Listed are 8 crystals of space group Cm that contain antimony together with their minimum direct gap and density. The numbers come from calculations with r2SCAN, run in the unnamed plane-wave code.

```
crystal      minimum direct gap (eV)  density (g/cm³)
In4SbP3                        0.176            5.013
AlGaIn2Sb4                     0.375            5.273
Ga4SbP3                        0.684            4.617
Al2In3SbAs4                    0.727            4.973
Al4SbP3                        1.074            2.974
B4SbAsP2                       1.221            4.577
AlGaSb4N6                      1.446            4.926
Sc2NbSbO8                      4.161            4.371
```

As a rough rule in this set, the higher the density, the smaller the minimum direct gap, with some pairs breaking the pattern. The trend does not hold for AlGaSb4N6 compared with Al4SbP3. Although AlGaSb4N6 has the higher density, 4.926 g/cm³ against 2.974 g/cm³, its minimum direct gap of 1.446 eV is larger than the 1.074 eV of Al4SbP3.